Density of states near the Fermi level, defect formation energy and maximum shift of a host atom of point defects in crystals that contain yttrium

Each of the 9 point defects in crystals that contain yttrium in the table was calculated with PBEsol in GPAW, and the columns give the density of states near the Fermi level, defect formation energy and maximum shift of a host atom that came out.

| crystal | crystal structure | defect | DOS within 0.4 eV of the Fermi level (states/eV per atom) | defect formation energy (eV) | max. shift of a host atom (Å) |
|---|---|---|---|---|---|
| YAlSi | Cmcm | Si vacancy, cell of 35 atoms | 0.3 | 1.654 | 0.069 |
| YGa3 | P6_3/mmc | Y-on-Ga antisite, cell of 24 atoms | 0.4 | 3.557 | 0.320 |
| YCI | – | Y-on-I antisite, sheet, cell of 24 atoms | 0.4 | 4.615 | 0.252 |
| YScTa2Ga4As4 | C222 | Ta vacancy, cell of 23 atoms | 0.5 | 1.954 | 0.178 |
| YSe | I4/mmm | Y interstitial, −2% biaxial strain in the (001) plane, cell of 33 atoms | 0.5 | 6.432 | 0.700 |
| YAl8Fe4 | I4/mmm | Al vacancy (14-fold site), cell of 25 atoms | 0.6 | 2.557 | 0.198 |
| Y5Ge3 | P6_3/mcm | Xe interstitial, cell of 33 atoms | 0.7 | 3.394 | 0.328 |
| YHfFe4 | F-43m | Hf vacancy, cell of 23 atoms | 1.0 | 2.660 | 0.429 |
| YTiGe | P4/nmm | Y-on-Ti antisite, cell of 24 atoms | 1.1 | 0.868 | 0.112 |

The defect formation energy and the maximum shift of a host atom broadly move together here. Where the defect formation energy is higher, the maximum shift of a host atom is mostly larger too. An example that breaks the trend is the Y-on-I antisite in YCI, which has a higher defect formation energy than the Hf vacancy in YHfFe4 (4.615 eV and 2.660 eV) but a maximum shift of a host atom that is smaller (0.252 Å and 0.429 Å). The Y interstitial in YSe has the highest defect formation energy in the table, at 6.432 eV, and the Y-on-Ti antisite in YTiGe has the lowest defect formation energy, at 0.868 eV.